## Calculated density of states near the Fermi level and Fermi velocity of crystals of space group P4/mmm

The table below lists the density of states near the Fermi level and Fermi velocity of 9 crystals of space group P4/mmm, as calculated with LDA in GPAW. Prior to these calculations, all structures were relaxed with PBE. The values of the mean atomic mass follow directly from the chemical formula and are not calculated results.

| crystal | DOS within 0.2 eV of the Fermi level (states/eV per atom) | mean Fermi velocity (×10⁵ m/s) | mean atomic mass (u) |
|---|---|---|---|
| NbAlCo2 | 0.8 | 3.7 | 59.4 |
| FeCu3 | 0.6 | 4.3 | 61.6 |
| TiCrN2 | 0.5 | 4.2 | 32.0 |
| Al2CoPt | 0.5 | 4.8 | 77.0 |
| ZrTiN2 | 0.4 | 7.2 | 41.8 |
| HfTiN2 | 0.4 | 7.4 | 63.6 |
| ZrCrN2 | 0.4 | 5.3 | 42.8 |
| HfCrN2 | 0.4 | 5.7 | 64.6 |
| CuAu | 0.3 | 9.4 | 130.3 |

The lowest Fermi velocity is obtained for NbAlCo2, with 3.7 ×10⁵ m/s, and the highest for CuAu, with 9.4 ×10⁵ m/s. A higher Fermi velocity tends to go with a lower density of states near the Fermi level in this table. This does not hold for FeCu3 and TiCrN2. The Fermi velocity of FeCu3 is higher (4.3 ×10⁵ m/s against 4.2 ×10⁵ m/s), but its density of states near the Fermi level is higher (0.6 states/eV per atom against 0.5 states/eV per atom).